The degree of spin polarisation near the Fermi level and density of states near the Fermi level of crystals that contain strontium from calculation

The table lists the calculated degree of spin polarisation near the Fermi level and density of states near the Fermi level of 11 crystals that contain strontium, obtained with SCAN in VASP 6.6.1. Prior to these calculations, the structures were relaxed with PBE. The mean atomic mass is not computed but derived from the chemical formula. Not all of these crystals are necessarily accessible in practice. Some exist only on paper, and the calculations do not settle this.

```
crystal             structure  mean atomic mass (u)  degree of spin polarisation (%)  DOS within 0.2 eV of the Fermi level (states/eV per atom)
SrCoO3       cubic perovskite                  38.9                            67.86                                                      0.618
Sr2VO4                 I4/mmm                  41.5                            97.44                                                      0.300
Sr2CrO4                I4/mmm                  41.6                           100.00                                                      0.406
SrRuO3                 I4/mcm                  47.3                            98.12                                                      0.248
Sr2RuSnO6              P4/mmm                  49.1                            93.63                                                      0.195
Sr2RuSnO6                C2/m                  49.1                           100.00                                                      0.411
SrMnSi2                I4/mmm                  49.7                            15.45                                                      0.567
BaSrRu2O6                Imm2                  52.3                            98.58                                                      0.244
BaSrCrBiSe6             F-43m                  96.0                             3.68                                                      0.666
BaSrFeBiSe6             F-43m                  96.4                            25.12                                                      0.507
SrMnPb2                I4/mmm                 139.2                            15.82                                                      0.502
```

For the 7 crystals that contain oxygen, the mean degree of spin polarisation near the Fermi level is 93.66 %, compared with 15.02 % for the rest. Crystals with a higher degree of spin polarisation near the Fermi level tend to have a lower density of states near the Fermi level. Compared with Sr2RuSnO6 (P4/mmm), Sr2RuSnO6 (C2/m) has the higher degree of spin polarisation near the Fermi level (100.00 % against 93.63 %), yet its density of states near the Fermi level is higher, at 0.411 states/eV per atom against 0.195 states/eV per atom.